**Band gaps computed for a set of crystals of space group C2/m**

Below are the calculated band gaps of 9 crystals of space group C2/m. The calculations used LDA as implemented in SIESTA. Structural relaxation was carried out in advance with PBE+D3(BJ), and the values were calculated for those structures. The mean atomic mass is not a result of the calculations, but follows directly from the chemical formula.

| crystal | mean atomic mass (u) | band gap (eV) |
|---|---|---|
| NbS2Cl2 | 45.6 | 1.22 |
| Mo2SeS3 | 61.2 | 0.64 |
| ZrPtS4 | 69.1 | 0.62 |
| HfPtS4 | 83.6 | 0.28 |
| Ti2Cd2P3Cl3 | 52.0 | 0.24 |
| Hf3Te2Se2S2 | 112.5 | 0.00 |
| Zr2HfSnSe8 | 92.6 | 0.00 |
| Ta2PdSe4S2 | 94.3 | 0.00 |
| TiPtS4 | 61.9 | 0.00 |

- Crystals with a higher mean atomic mass tend to have a smaller band gap, though not in every case.
- The comparison of ZrPtS4 with Ti2Cd2P3Cl3 runs against the tendency: the mean atomic mass of ZrPtS4 is higher (69.1 u against 52.0 u), whereas its band gap is larger (0.62 eV against 0.24 eV).
- Here, too, the tendency does not hold. For HfPtS4, the mean atomic mass is higher than for TiPtS4 (83.6 u and 61.9 u), whereas the band gap is larger (0.28 eV and 0.00 eV).
- In the series TiPtS4 0.00 eV, ZrPtS4 0.62 eV, HfPtS4 0.28 eV, only one element changes, moving down a group of the periodic table, but the band gap does not change in a single direction.
- For Mo2SeS3 and TiPtS4, the mean atomic mass is nearly equal (61.2 u against 61.9 u), whereas the band gap differs markedly (0.64 eV against 0.00 eV).
- The mean band gap is 0.09 eV for the 3 crystals that contain hafnium and 0.45 eV for all other entries.